# Density of states near the Fermi level and maximum atomic spin moment in films that contain cobalt

The table lists the density of states near the Fermi level and maximum atomic spin moment of 11 films that contain cobalt, calculated with RPBE in VASP. Before these calculations, the structures had been relaxed with PBEsol.

\begin{tabular}{lrrrr}
\hline
crystal & crystal structure & film & DOS within 0.2 eV of the Fermi level (states/eV per atom) & max. spin moment of an atom (μB) \\
\hline
CoAu(111) & – & 8 Å, Au at the surface & 0.41 & 1.665 \\
CoPd(111) & – & 8 Å, Pd at the surface & 0.85 & 1.746 \\
CoCu2(110) & I4/mmm & 8.7 Å & 0.80 & 1.785 \\
CoCu3(110) & P4/mmm & 7.0 Å & 0.65 & 1.799 \\
CoCu(11-20) & WC type & 6.1 Å & 1.05 & 1.847 \\
Co2Cu2Ag(001) & C2/m & 4.3 Å & 0.85 & 1.879 \\
CoNiPd2(110) & Pmm2 & 8.5 Å & 1.18 & 2.014 \\
FeCo(111) & – & 8 Å, Fe at the surface & 1.24 & 2.437 \\
FeCo2Ni2(100) & C2/m & 14.2 Å & 1.12 & 2.682 \\
InFeCo2(110) & Heusler & 8.3 Å & 0.85 & 2.810 \\
MnFe2Co(110) & P4mm & 7.9 Å & 1.16 & 3.015 \\
\hline
\end{tabular}

The highest and lowest values of the density of states near the Fermi level are those of FeCo(111) (1.24 states/eV per atom) and CoAu(111) (0.41 states/eV per atom). The density of states near the Fermi level and the maximum atomic spin moment tend to increase together across the table. Although CoNiPd2(110) has a higher density of states near the Fermi level than InFeCo2(110) (1.18 states/eV per atom and 0.85 states/eV per atom), its maximum atomic spin moment of 2.014 μB is smaller than the 2.810 μB of InFeCo2(110). CoNiPd2(110) and MnFe2Co(110) differ little in density of states near the Fermi level, 1.18 states/eV per atom compared with 1.16 states/eV per atom, but considerably in maximum atomic spin moment, 2.014 μB compared with 3.015 μB. Among the crystals, the 4 that contain iron average 1.09 states/eV per atom in density of states near the Fermi level, against 0.83 states/eV per atom for the remainder.